Substitution energy, distance to the site's neighbours, density of states near the Fermi level and change in volume per atom of point defects in crystals that contain phosphorus from calculation

In what follows, 6 point defects in crystals that contain phosphorus are compared by their substitution energy, distance to the site's neighbours, density of states near the Fermi level and change in volume per atom, all calculated with r2SCAN in the unnamed plane-wave code.

| crystal | crystal structure | defect | substitution energy (eV) | mean distance to neighbours (Å) | DOS within 0.4 eV of the Fermi level (states/eV per atom) | change in volume (%) |
|---|---|---|---|---|---|---|
| MoP2 | Cmc2_1 | Sb-doped, cell of 36 atoms | 1.645 | 2.400 | 0.169 | 1.849 |
| Al2Ga4PN5 | P3m1 | Zn-doped, cell of 48 atoms | 2.064 | 2.049 | 0.035 | 0.139 |
| TaNbAsP | Imm2 | Ge-doped, cell of 36 atoms | 1.139 | 2.615 | 0.226 | 0.074 |
| TaNbMo4P6 | Cm | S-doped, cell of 24 atoms | 0.278 | 2.486 | 0.438 | −0.039 |
| LiFeP | P4/nmm | Co-doped, cell of 24 atoms | −0.666 | 2.200 | 0.409 | −0.279 |
| Mg4P2Se | P4/mmm | Cl-doped, cell of 28 atoms | −1.168 | 2.717 | 0.307 | −0.442 |

Across the table, the change in volume per atom is largest for Sb-doped MoP2 (1.849 %) and smallest for Cl-doped Mg4P2Se (−0.442 %). Crystals with a higher substitution energy mostly have a larger change in volume per atom as well. Against this tendency, Zn-doped Al2Ga4PN5 has a higher substitution energy than Sb-doped MoP2 (2.064 eV against 1.645 eV) but a smaller change in volume per atom (0.139 % against 1.849 %). The energies listed are for neutral defects, with atoms exchanged with the pure elements.